### Computed surface energy and mean nearest-neighbour distance of films with (001) faces

Here are surface energy and mean nearest-neighbour distance for 11 films with (001) faces. The calculations used PET-OMAD-S and were carried out in UPET 0.3.1.

```
crystal       crystal structure    film  surface energy (J/m²)  mean nearest-neighbour distance (Å)
Ca2Sn(001)                 Pnma  14.4 Å                   0.96                               3.1768
PbTe(001)             rock salt  16.1 Å                   0.22                               3.1154
NbPt2(001)                 Immm   8.5 Å                   2.17                               2.7392
Tc(001)                     fcc  15.5 Å                   3.26                               2.6424
SrSi2(001)               P4_332   9.7 Å                   0.81                               2.6400
TiIrSi2(001)             P2_1/m  12.0 Å                   2.19                               2.4007
ZrN(001)              rock salt  15.9 Å                   1.43                               2.2351
NbC(001)              rock salt   8.9 Å                   1.44                               2.1433
ScInO3(001)                C2/m  13.1 Å                   0.81                               2.0765
TiN(001)              rock salt  12.7 Å                   1.35                               2.0635
Nb3N5(001)                 Cmcm  15.5 Å                   1.63                               1.9575
```

No clear trend links surface energy and mean nearest-neighbour distance in these data. The mean nearest-neighbour distance ranges from 1.9575 Å for Nb3N5(001) to 3.1768 Å for Ca2Sn(001).